**Films that contain germanium: band gap, ionisation energy and electron affinity**

The 14 films that contain germanium in this table are compared by band gap, ionisation energy and electron affinity. The calculations used PBEsol and were run in GPAW.

| crystal | crystal structure | film | band gap (eV) | ionisation energy (eV) | electron affinity (eV) |
|---|---|---|---|---|---|
| SiGe4(001) | C2/m | 8.5 Å, H-capped | 1.3 | 4.801 | 3.50 |
| Mg2Ge(111) | antifluorite | 3.7 Å | 0.6 | 3.536 | 2.89 |
| GeSnO4(001) | P2_1/c | 10.2 Å | 1.0 | 7.341 | 6.36 |
| Ag2GeS3(010) | Cmc2_1 | 6.9 Å | 1.2 | 5.702 | 4.47 |
| GeSe(11-20) | R3m | 11.7 Å | 0.6 | 4.834 | 4.25 |
| SiGe3(010) | Imm2 | 19.6 Å, H-capped | 0.2 | 4.189 | 4.03 |
| SiGe(100) | Iba2 | 6.8 Å, H-capped | 0.5 | 4.202 | 3.71 |
| BeGeAs2(11-20) | R3m | 7.6 Å | 0.2 | 4.984 | 4.78 |
| Si2Ge3Sn(010) | Imm2 | 12.1 Å, H-capped | 0.5 | 4.169 | 3.62 |
| Si3Ge(001) | P2/m | 6.7 Å, H-capped | 0.9 | 4.580 | 3.63 |
| Ge4H(111) | – | 13 Å, H-capped, H at the surface | 0.3 | 4.398 | 4.06 |
| SiGeSn(010) | Cm | 4.2 Å, H-capped | 1.8 | 4.934 | 3.09 |
| GeO2(001) | Pbcn | 9.6 Å | 2.3 | 7.562 | 5.23 |
| GeSnTe2(11-20) | C2/m | 4.3 Å | 0.5 | 4.396 | 3.94 |

Of the crystals listed, GeO2(001) has the highest ionisation energy, 7.562 eV, and Mg2Ge(111) has the lowest, 3.536 eV. As a rule, a larger electron affinity goes with a higher ionisation energy, though not in every case. SiGe3(010) and SiGeSn(010) run against this tendency. Although the electron affinity of SiGe3(010) is larger, 4.03 eV as against 3.09 eV, its ionisation energy (4.189 eV) is lower than that of SiGeSn(010) (4.934 eV).